Table lists 12 films that contain titanium with mean nearest-neighbour distance and electron affinity, calculated with PBE in GPAW.

| crystal | crystal structure | film | mean nearest-neighbour distance (Å) | electron affinity (eV) |
|---|---|---|---|---|
| TiSiC2(11-20) | P6_3mc | 6.4 Å | 1.8768 | 3.446 |
| KLaTi2O6(100) | I-42m | 8.3 Å | 2.0145 | 3.669 |
| ZrTiO4(100) | – | 8 Å, O at the surface | 1.9174 | 3.860 |
| TiInAs2(11-20) | P3m1 | 6.3 Å | 2.5515 | 4.770 |
| K2TiF6(10-10) | P-3m1 | 5.0 Å | 2.0865 | 2.407 |
| TiBrCl(100) | P4/nmm | 4.6 Å | 2.5734 | 3.230 |
| MgTi2O5(010) | Cmcm | 9.8 Å | 1.8749 | 5.132 |
| ZrHf2TiO8(010) | Cmm2 | 10.2 Å | 1.9948 | 5.347 |
| TiO2(100) | rutile | 7.0 Å | 1.8848 | 5.689 |
| TiS2(001) | Fd-3m | 9.6 Å | 2.3423 | 5.737 |
| TiCu4S4(001) | I-42m | 5.3 Å | 2.2224 | 4.291 |
| TiC(110) | zinc blende | 6.7 Å | 1.9816 | 3.404 |

Range of mean nearest-neighbour distance: from 1.8749 Å for MgTi2O5(010) to 2.5734 Å for TiBrCl(100). No clear relation between electron affinity and mean nearest-neighbour distance in this table. TiO2(100) and TiS2(001): nearly equal electron affinity (5.689 eV, 5.737 eV), clearly different mean nearest-neighbour distance (1.8848 Å, 2.3423 Å).